In the chgnet package, we ran CHGNet 0.3.0 calculations on 10 crystals that contain antimony. The table holds the resulting density and volume per atom. Unlike the other columns, the mean atomic mass comes straight from the formula and not from the calculations.

```
crystal                density (g/cm³)  volume per atom (Å³)  mean atomic mass (u)
Ba2NdSbO6 (R-3)                    6.5                 16.30                 63.67
Al4Sb2AsP (Pm)                     3.7                 25.44                 57.17
Zn2CdSb2 (P-3m1)                   6.4                 25.31                 97.34
Ga4SbAs3 (P-43m)                   5.1                 25.33                 78.18
Al3BSb4 (Pmm2)                     4.6                 25.87                 72.35
BaCdSbF (P4/nmm)                   6.0                 27.10                 97.62
ScNiSb (half-Heusler)              6.5                 19.20                 75.14
Ga3Sb2As (P3m1)                    5.3                 27.67                 87.94
HfSb (CsCl type)                  11.1                 22.43                150.12
ScPdSb (half-Heusler)              6.9                 21.83                 91.05
```

The highest density in the table belongs to HfSb and the lowest density to Al4Sb2AsP. The volume per atom and the density tend to move in opposite directions in this table, although not every pair of crystals follows the pattern. One exception is Ga3Sb2As, whose volume per atom of 27.67 Å³ is larger than the 25.44 Å³ of Al4Sb2AsP, whilst its density, 5.3 g/cm³, is higher than 3.7 g/cm³. Although the atoms of Ga3Sb2As take up more room than those of Al4Sb2AsP, they are heavier on average (87.94 u against 57.17 u). Since density is mean atomic mass over volume per atom, this explains why Ga3Sb2As has the higher density. A further exception appears when HfSb is compared with Ba2NdSbO6. The volume per atom of HfSb is larger, at 22.43 Å³ versus 16.30 Å³, while the density of HfSb is higher, at 11.1 g/cm³ versus 6.5 g/cm³. Density is the mean atomic mass divided by the volume per atom. For HfSb the mean atomic mass is 150.12 u, compared with 63.67 u for Ba2NdSbO6, and this heavier mass outweighs the larger volume per atom. That is why HfSb is the denser of the two. The 3 crystals that contain arsenic have a mean density of 4.7 g/cm³, the others one of 6.9 g/cm³.